Elastic constant C12, mean nearest-neighbour distance, elastic constant C44 and Poisson's ratio of crystals that contain nitrogen

The table lists 9 crystals that contain nitrogen with their elastic constant C12, mean nearest-neighbour distance, elastic constant C44 and Poisson's ratio. Every value comes from my MACE-MPA-0 calculations in MACE 0.3.16.

```
crystal	C12 (GPa)	mean nearest-neighbour distance (Å)	C44 (GPa)	Poisson's ratio
TaMo3N4 (P-3m1)	293.7	2.17	167.6	0.3054
HfTi2Nb2N5 (R3m)	180.1	2.18	166.8	0.3096
TiTaN2 (R-3m)	177.8	2.15	157.7	0.3338
Si2PbN4 (I-42d)	100.9	1.82	82.2	0.3269
HfNbN2 (P4/mmm)	292.3	2.25	54.6	0.3556
Al2PN (P3m1)	84.1	2.03	53.9	0.3002
HfCr2N3 (I4/mmm)	193.0	2.01	43.8	0.3430
Na3LiNb4N8 (R-3m)	91.9	2.22	36.4	0.2622
RbMgScN2 (P-4m2)	70.2	2.34	0.7	0.3349
```

Of all the crystals here, TaMo3N4 has the highest elastic constant C44, 167.6 GPa, and RbMgScN2 the lowest elastic constant C44, 0.7 GPa. Where the elastic constant C12 is higher, the elastic constant C44 is mostly higher as well. One case that goes against this is HfCr2N3 and Si2PbN4: HfCr2N3 has the higher elastic constant C12 of the two (193.0 GPa against 100.9 GPa), yet its elastic constant C44 of 43.8 GPa is lower than the 82.2 GPa of Si2PbN4.